**Results for crystals that contain copper: volume per atom and maximum zone-centre phonon frequency without LO shift**

Here we collect 11 crystals that contain copper and their volume per atom and maximum zone-centre phonon frequency without LO shift. Every value was calculated with PBE, using SIESTA 5.4.2.

| crystal | structure | volume per atom (Å³) | max. phonon at Γ, no LO shift (cm⁻¹) |
|---|---|---|---|
| AlNiCuAg | F-43m | 13.716 | 270.2 |
| TlCuO | Cmme | 20.349 | 680.2 |
| LiCuSi2B2 | P-3m1 | 12.700 | 808.6 |
| MgCuO2 | R-3m | 9.843 | 475.7 |
| CuRhO2 | R-3m | 12.096 | 654.1 |
| Cu2Ir | CdI2 type | 13.050 | 253.1 |
| Cu3SbP | Pmm2 | 17.496 | 341.9 |
| CuRu2 | fluorite | 15.196 | 285.6 |
| In4Cu | Ccce | 24.341 | 161.0 |
| CuPbO2 | P4/mmm | 14.183 | 454.4 |
| Ni2Cu3 | C2/m | 11.410 | 252.0 |

In terms of maximum zone-centre phonon frequency without LO shift, In4Cu sits at the low end with 161.0 cm⁻¹ and LiCuSi2B2 at the high end with 808.6 cm⁻¹. In this table the volume per atom and the maximum zone-centre phonon frequency without LO shift do not seem to be related in any clear way.